Minimum direct gaps of crystals of three elements: calculated values

In the table that follows, 13 crystals of three elements are listed together with their minimum direct gaps. These values were not measured but calculated, with TASK in GPAW 26.7.0. The atomic positions and cells had been relaxed with PBEsol before the present calculations were made. No calculation was needed for the mean atomic mass, which was obtained from the formula of each crystal.

```
crystal          structure  minimum direct gap (eV)  mean atomic mass (u)
HgCdTe2               P3m1                      0.7                142.05
Cd2HgTe3             I-4m2                      1.2                134.70
Cd2TeSe               P3m1                      1.5                107.85
In4BrCl3            P4/mmm                      2.0                 80.69
HfGeO3    cubic perovskite                      2.7                 59.82
Ba2TiO4             I4/mmm                      2.8                 55.22
Cs2TiCl6             Fm-3m                      3.0                 58.49
NaMgAs              P4/nmm                      3.0                 40.74
AlGa2N3                 Cc                      3.8                 34.74
SiGeO4                Cmmm                      4.8                 27.45
Si5GeN8                I-4                      5.1                 23.22
BaCO3             P6_3/mmc                      5.8                 39.47
Be3B2O6           P4_2/mnm                     10.4                 13.15
```

The minimum direct gap ranged from 0.7 eV for HgCdTe2 to 10.4 eV for Be3B2O6. As a tendency, the mean atomic mass decreased across the table as the minimum direct gap increased. An exception was found in BaCO3 and SiGeO4. Although the minimum direct gap was larger for BaCO3 (5.8 eV) than for SiGeO4 (4.8 eV), the mean atomic mass of BaCO3 was higher: 39.47 u against 27.45 u. Averaged over the 3 crystals that contain cadmium, the minimum direct gap came to 1.1 eV, against 4.3 eV for the remaining crystals.